## Calculated volume per atom and maximum atomic spin moment for crystals that contain strontium

Using VASP 6.6.1 with PBE+U, volume per atom and maximum atomic spin moment were calculated for 8 crystals that contain strontium. The table gives the results. Mean atomic masses come from the formulas, not from the calculations.

```
crystal              volume per atom (Å³)  max. spin moment of an atom (μB)  mean atomic mass (u)
Ba3SrV4O12 (Pmmm)                   12.50                              1.19                  44.8
Sr2Zn5Co2F18 (P-1)                  13.05                              2.79                  35.6
SrCaNi2O4 (Pmmm)                    13.10                              1.75                  38.6
Sr2MnP2O9 (P2_1/m)                  13.15                              3.06                  31.2
SrLa2Cr2O7 (I4/mmm)                 13.19                              2.85                  48.5
Sr3FeNiO6 (R-3c)                    13.35                              4.23                  43.0
Sr2MnZn2F10 (C2/m)                  13.73                              4.67                  36.7
SrFePO5 (C2)                        14.06                              4.15                  31.8
```

Crystals with a larger volume per atom mostly have a larger maximum atomic spin moment as well, though not in every case. Compare SrCaNi2O4 with Sr2Zn5Co2F18. The volume per atom of SrCaNi2O4 is 13.10 Å³, that of Sr2Zn5Co2F18 13.05 Å³, and yet the maximum atomic spin moment of SrCaNi2O4 (1.75 μB) is smaller than that of Sr2Zn5Co2F18 (2.79 μB).